# Point defects in crystals that contain tantalum: defect formation energy and density of states near the Fermi level

All values below are calculated results, not measurements: defect formation energy and density of states near the Fermi level of 6 point defects in crystals that contain tantalum, obtained with PBE using Quantum ESPRESSO 7.5.

| crystal | crystal structure | defect | defect formation energy (eV) | DOS within 0.4 eV of the Fermi level (states/eV per atom) |
|---|---|---|---|---|
| TaCoSb | half-Heusler | Co-on-Ta antisite, cell of 24 atoms | −1.0 | 0.801 |
| Ta6InSn | Pm-3 | In-on-Ta antisite, cell of 32 atoms | 0.4 | 0.886 |
| TaWMo5P7 | P3m1 | Mo vacancy (site 4 of 5), cell of 41 atoms | 2.3 | 0.414 |
| HfTaAlC | P-3m1 | C vacancy (next to 6 Hf), cell of 31 atoms | 2.9 | 0.402 |
| TaB2 | P6/mmm | N interstitial, +0.75% biaxial strain in the (0001) plane, cell of 25 atoms | 4.2 | 0.294 |
| TaNbN2 | Imm2 | N interstitial, cell of 33 atoms | 4.2 | 0.136 |

As defect formation energy goes up, density of states near the Fermi level mostly goes down: entries with a higher defect formation energy usually show a lower density of states near the Fermi level. The In-on-Ta antisite in Ta6InSn and the Co-on-Ta antisite in TaCoSb do not fit the tendency. The defect formation energy of the In-on-Ta antisite in Ta6InSn is higher (0.4 eV against −1.0 eV), while its density of states near the Fermi level is higher (0.886 states/eV per atom against 0.801 states/eV per atom). The energies are for neutral defects, and atoms added or removed are exchanged with the pure elements.